The lattice parameter a, bulk modulus and shear modulus of crystals with the antifluorite structure

This table gives calculated values of the lattice parameter a, bulk modulus and shear modulus for 17 crystals with the antifluorite structure, with every calculation done in GPAW 26.7.0 at the PBE level.

| crystal | a (Å) | bulk modulus (GPa) | shear modulus (GPa) |
|---|---|---|---|
| Hg2Sn | 7.08 | 33.43 | 1.6 |
| K2Se | 7.74 | 16.29 | 8.6 |
| Hg2Pt | 6.52 | 79.62 | 12.1 |
| Ti2Ni | 5.85 | 121.53 | 13.6 |
| Ti2Co | 5.80 | 131.24 | 14.5 |
| Na2Se | 6.85 | 24.06 | 15.0 |
| Cd2Pt | 6.44 | 81.32 | 15.1 |
| Ga2Au | 6.21 | 71.55 | 17.4 |
| In2Au | 6.67 | 55.01 | 18.4 |
| Cu2S | 5.60 | 96.51 | 20.3 |
| Ga2Pt | 6.01 | 111.91 | 22.1 |
| Ca2Ge | 7.22 | 34.89 | 23.7 |
| Al2Au | 6.07 | 104.57 | 38.1 |
| Mg2Ge | 6.42 | 50.17 | 41.6 |
| Mg2Si | 6.36 | 54.67 | 45.9 |
| Al2Cu | 5.79 | 94.75 | 53.7 |
| Co2P | 5.17 | 224.15 | 112.0 |

The two ends of the range of lattice parameter a are K2Se, with the largest lattice parameter a of 7.74 Å, and Co2P, with the smallest lattice parameter a of 5.17 Å. There is a tendency in the table for a higher bulk modulus to go together with a smaller lattice parameter a, even if not every crystal fits it.

An example that breaks the trend is Hg2Pt, whose bulk modulus of 79.62 GPa is higher than the 54.67 GPa of Mg2Si, but whose lattice parameter a of 6.52 Å is larger than the 6.36 Å of Mg2Si. Another case that goes against the trend involves Ti2Ni and Cu2S, where the bulk modulus of Ti2Ni (121.53 GPa) is higher than that of Cu2S (96.51 GPa), while the lattice parameter a of Ti2Ni, at 5.85 Å, is larger than that of Cu2S, at 5.60 Å. The series Al2Au 6.07 Å, Ga2Au 6.21 Å, In2Au 6.67 Å shows a steady rise in lattice parameter a as one element is replaced by the next one down its group.